### Calculated density, volume per atom and density of states near the Fermi level of crystals of three elements

Here 11 crystals of three elements are set out with their density, volume per atom and density of states near the Fermi level. None of these figures is measured: each was computed with PBEsol in VASP.

```json
[
  {"crystal": "Na4MgAu", "structure": "I422", "density (g/cm³)": 3.1, "volume per atom (Å³)": 27.55, "DOS within 0.2 eV of the Fermi level (states/eV per atom)": 0.4},
  {"crystal": "In2SbN", "structure": "P3m1", "density (g/cm³)": 6.5, "volume per atom (Å³)": 23.51, "DOS within 0.2 eV of the Fermi level (states/eV per atom)": 0.4},
  {"crystal": "NiSbSe4", "structure": "P2/m", "density (g/cm³)": 6.6, "volume per atom (Å³)": 20.76, "DOS within 0.2 eV of the Fermi level (states/eV per atom)": 0.5},
  {"crystal": "GaBiN2", "structure": "P-4m2", "density (g/cm³)": 8.2, "volume per atom (Å³)": 15.44, "DOS within 0.2 eV of the Fermi level (states/eV per atom)": 0.2},
  {"crystal": "TiAl2Cu", "structure": "R3m", "density (g/cm³)": 4.6, "volume per atom (Å³)": 14.86, "DOS within 0.2 eV of the Fermi level (states/eV per atom)": 0.6},
  {"crystal": "BaWO3", "structure": "cubic perovskite", "density (g/cm³)": 9.4, "volume per atom (Å³)": 13.03, "DOS within 0.2 eV of the Fermi level (states/eV per atom)": 0.3},
  {"crystal": "MnFe6Pt", "structure": "P4/mmm", "density (g/cm³)": 10.4, "volume per atom (Å³)": 11.64, "DOS within 0.2 eV of the Fermi level (states/eV per atom)": 1.1},
  {"crystal": "Fe4Ni3Pt", "structure": "P4/mmm", "density (g/cm³)": 10.8, "volume per atom (Å³)": 11.46, "DOS within 0.2 eV of the Fermi level (states/eV per atom)": 0.7},
  {"crystal": "TaCrN2", "structure": "P3m1", "density (g/cm³)": 9.5, "volume per atom (Å³)": 11.41, "DOS within 0.2 eV of the Fermi level (states/eV per atom)": 0.5},
  {"crystal": "TaCrH", "structure": "Amm2", "density (g/cm³)": 12.4, "volume per atom (Å³)": 10.40, "DOS within 0.2 eV of the Fermi level (states/eV per atom)": 0.6},
  {"crystal": "Ni4BC", "structure": "I422", "density (g/cm³)": 8.5, "volume per atom (Å³)": 8.41, "DOS within 0.2 eV of the Fermi level (states/eV per atom)": 0.5}
]
```

As a general tendency, where the volume per atom is larger, the density is lower. This does not hold for every pair. Although the volume per atom of MnFe6Pt (11.64 Å³) is larger than that of Ni4BC (8.41 Å³), the density of MnFe6Pt is higher: 10.4 g/cm³ against 8.5 g/cm³. The atoms of MnFe6Pt are heavier on average than those of Ni4BC, at 73.1 u against 42.9 u. Since density is the mean atomic mass divided by the volume per atom, that is the whole reason MnFe6Pt is the denser, even though its volume per atom is larger. A further case runs against the trend. For NiSbSe4 the volume per atom is 20.76 Å³ and for TiAl2Cu it is 14.86 Å³, so NiSbSe4 has the larger volume per atom. Even so, the density of NiSbSe4, 6.6 g/cm³, is higher than the 4.6 g/cm³ of TiAl2Cu. The greater density of NiSbSe4 compared with TiAl2Cu, despite its larger volume per atom, comes from its heavier atoms. The mean atomic mass is 82.7 u for NiSbSe4 and 41.3 u for TiAl2Cu, and density is mean atomic mass over volume per atom, so nothing more is needed to explain it. At one end of the range of volumes per atom stands Na4MgAu, with 27.55 Å³. At the other end is Ni4BC, with 8.41 Å³.